**Elemental crystals: mean nearest-neighbour distance, Poisson's ratio and Young's modulus**

Here we look at 9 elemental crystals. Their mean nearest-neighbour distance, Poisson's ratio and Young's modulus were calculated in the unnamed code with r2SCAN, and the table below shows the results.

| crystal | mean nearest-neighbour distance (Å) | Poisson's ratio | Young's modulus (GPa) |
|---|---|---|---|
| Sc (bcc) | 3.19 | 0.384 | 38 |
| Sn (R-3) | 2.87 | 0.242 | 62 |
| Sn (P6_3/mmc) | 2.84 | 0.254 | 64 |
| Sc (P6/mmm) | 3.06 | 0.260 | 80 |
| Ag (P6_3/mmc) | 2.89 | 0.368 | 82 |
| Ti (fcc) | 2.91 | 0.341 | 105 |
| Nb (Fd-3m) | 2.86 | 0.376 | 131 |
| Cr (bcc) | 2.45 | 0.284 | 362 |
| Tc (hcp) | 2.70 | 0.304 | 377 |

As for the mean nearest-neighbour distance, the two ends of the range are marked by Sc (bcc) with 3.19 Å and by Cr with 2.45 Å. Crystals with a larger mean nearest-neighbour distance tend to have a lower Young's modulus. You can see an exception in Ti and Sn (P6_3/mmc): Ti has the larger mean nearest-neighbour distance of the two, 2.91 Å compared with 2.84 Å, and still its Young's modulus (105 GPa) is higher than that of Sn (P6_3/mmc) (64 GPa). You will find one more exception when you look at Sc (P6/mmm) and Sn (R-3): the mean nearest-neighbour distance of Sc (P6/mmm) is larger, 3.06 Å against 2.87 Å, while its Young's modulus is still higher, 80 GPa compared with 62 GPa.